A table of films with (10-11) faces with their density of states near the Fermi level, surface energy and mean nearest-neighbour distance

The following table holds 8 films with (10-11) faces. For each of them the density of states near the Fermi level, surface energy and mean nearest-neighbour distance were calculated with PBEsol, and the program used was Quantum ESPRESSO.

| crystal | crystal structure | film | DOS within 0.2 eV of the Fermi level (states/eV per atom) | surface energy (J/m²) | mean nearest-neighbour distance (Å) |
|---|---|---|---|---|---|
| Li3In2(10-11) | R-3m | 7.8 Å | 0.424 | 0.772 | 2.87 |
| LaAu2(10-11) | P6/mmm | 10.8 Å | 0.786 | 0.848 | 2.85 |
| RhPb(10-11) | P6/mmm | 12.1 Å | 0.472 | 1.227 | 2.65 |
| CdIr4(10-11) | R-3m | 7.1 Å | 1.244 | 2.488 | 2.63 |
| Rh(10-11) | hcp | 6.2 Å | 1.765 | 2.526 | 2.62 |
| Fe3Ni2(10-11) | R-3m | 9.9 Å | 1.206 | 2.697 | 2.36 |
| Ta2VN3(10-11) | P-62m | 9.6 Å | 0.411 | 2.659 | 1.96 |
| MoB2(10-11) | P6/mmm | 4.1 Å | 0.614 | 1.754 | 1.85 |

Of all the crystals in the table, Fe3Ni2(10-11) has the highest surface energy, 2.697 J/m², and Li3In2(10-11) the lowest, 0.772 J/m². The surface energy and the mean nearest-neighbour distance tend to move in opposite directions: crystals with a higher surface energy usually have a smaller mean nearest-neighbour distance. Rh(10-11) and MoB2(10-11) go against this. Although Rh(10-11) has the higher surface energy of the two (2.526 J/m² and 1.754 J/m²), its mean nearest-neighbour distance of 2.62 Å is larger than the 1.85 Å of MoB2(10-11).